Computed Young's modulus, minimum optical phonon frequency, elastic constant C44 and elastic constant C13 of crystals that contain palladium

For 8 crystals that contain palladium, the Young's modulus, minimum optical phonon frequency, elastic constant C44 and elastic constant C13 were calculated with PET-OMat-S, using UPET, and are given in the following table.

<table>
<tr><th>crystal</th><th>structure</th><th>Young's modulus (GPa)</th><th>min. optical phonon at Γ (cm⁻¹)</th><th>C44 (GPa)</th><th>C13 (GPa)</th></tr>
<tr><td>FeNi2Pd</td><td>P4/mmm</td><td>215.4</td><td>145.89</td><td>118</td><td>133.84</td></tr>
<tr><td>Fe5Co2PdPt2</td><td>P4/mmm</td><td>205.1</td><td>48.78</td><td>105</td><td>152.59</td></tr>
<tr><td>Ni2Pd</td><td>P-3m1</td><td>202.6</td><td>96.17</td><td>71</td><td>115.87</td></tr>
<tr><td>Mn2CoPd</td><td>P4/mmm</td><td>170.7</td><td>151.16</td><td>94</td><td>124.88</td></tr>
<tr><td>TiPdSi4</td><td>R-3m</td><td>133.8</td><td>102.91</td><td>67</td><td>79.01</td></tr>
<tr><td>NiPd2IrGe2</td><td>P-4m2</td><td>113.4</td><td>63.01</td><td>27</td><td>130.73</td></tr>
<tr><td>GaPd2</td><td>P-62m</td><td>113.4</td><td>69.79</td><td>59</td><td>119.52</td></tr>
<tr><td>AuPd2Sn</td><td>P4/mmm</td><td>82.3</td><td>73.96</td><td>47</td><td>126.81</td></tr>
</table>

A higher elastic constant C44 goes, as a rule, with a higher Young's modulus. The tendency does not hold for Mn2CoPd and Ni2Pd. With an elastic constant C44 of 94 GPa, Mn2CoPd exceeds Ni2Pd (71 GPa), but the Young's modulus of Mn2CoPd, 170.7 GPa, is lower than that of Ni2Pd, 202.6 GPa. With respect to the Young's modulus, the extremes are FeNi2Pd at 215.4 GPa and AuPd2Sn at 82.3 GPa.